### Mean nearest-neighbour distance and Young's modulus for a set of crystals of the Cu3Au type

Calculations with LDA in GPAW 26.7.0 were carried out for 20 crystals of the Cu3Au type, and the resulting mean nearest-neighbour distance and Young's modulus are tabulated below.

\begin{tabular}{lrr}
\hline
crystal & mean nearest-neighbour distance (Å) & Young's modulus (GPa) \\
\hline
AlCo3 & 2.45 & 254.69 \\
TiRh3 & 2.67 & 382.61 \\
Pd3Ru & 2.70 & 275.29 \\
TaRh3 & 2.70 & 447.34 \\
ScPd3 & 2.76 & 203.05 \\
AgMo3 & 2.77 & 274.65 \\
Pd3Sn & 2.79 & 188.78 \\
CuAu3 & 2.80 & 109.70 \\
Pd3Pb & 2.83 & 158.35 \\
Au3Rh & 2.83 & 94.42 \\
YPd3 & 2.84 & 174.42 \\
Cd3Ni & 2.85 & 94.36 \\
Ti3Hg & 2.85 & 148.67 \\
Mg3Ni & 2.85 & 86.85 \\
Zn3Sn & 2.87 & 19.86 \\
LaPd3 & 2.91 & 146.92 \\
Ag3Sn & 2.91 & 78.16 \\
TaHg3 & 2.99 & 138.70 \\
SnPb3 & 3.42 & 35.89 \\
BaIn3 & 3.42 & 61.98 \\
\hline
\end{tabular}

On the whole, a larger mean nearest-neighbour distance is accompanied by a lower Young's modulus, though some exceptions occur. Exceptions do occur. For TaHg3, a mean nearest-neighbour distance of 2.99 Å is found together with a Young's modulus of 138.70 GPa, and for Mg3Ni, a mean nearest-neighbour distance of 2.85 Å together with a Young's modulus of 86.85 GPa. Thus TaHg3 has the larger mean nearest-neighbour distance, but its Young's modulus is higher.

Likewise, the tendency is not followed by Ti3Hg and Au3Rh. For Ti3Hg, a mean nearest-neighbour distance of 2.85 Å is found, against 2.83 Å for Au3Rh, while the Young's modulus of Ti3Hg (148.67 GPa) is higher than that of Au3Rh (94.42 GPa). Averaged over the 3 crystals that contain rhodium, the Young's modulus comes to 308.12 GPa, against 144.14 GPa for the crystals that do not.